Calculated distance to the site's neighbours and change in volume per atom for point defects in crystals that contain tin

Using SIESTA and vdW-DF-cx, the distance to the site's neighbours and change in volume per atom were calculated for 6 point defects in crystals that contain tin, as listed in the table below.

```
crystal	crystal structure	defect	mean distance to neighbours (Å)	change in volume (%)
Ca3SnO	Pm-3m	As-doped, cell of 40 atoms	3.3725	-0.87
NbSn2S6	P-3m1	12.5% In	2.6068	-0.63
GeSnTeSe	Pmn2_1	12.5% Bi, −3% biaxial strain in the (010) plane	2.9431	0.25
CdCu2SnO4	C2/m	12.5% Zn	1.8878	1.18
SnO	P4/nmm	6.25% Sb	2.1643	-2.12
SnSeS	P3m1	12.5% Sb	2.7792	0.20
```

The change in volume per atom ranges from -2.12 % for SnO with 6.25% Sb up to 1.18 % for CdCu2SnO4 with 12.5% Zn. The distance to the site's neighbours does not follow the change in volume per atom in any clear way here.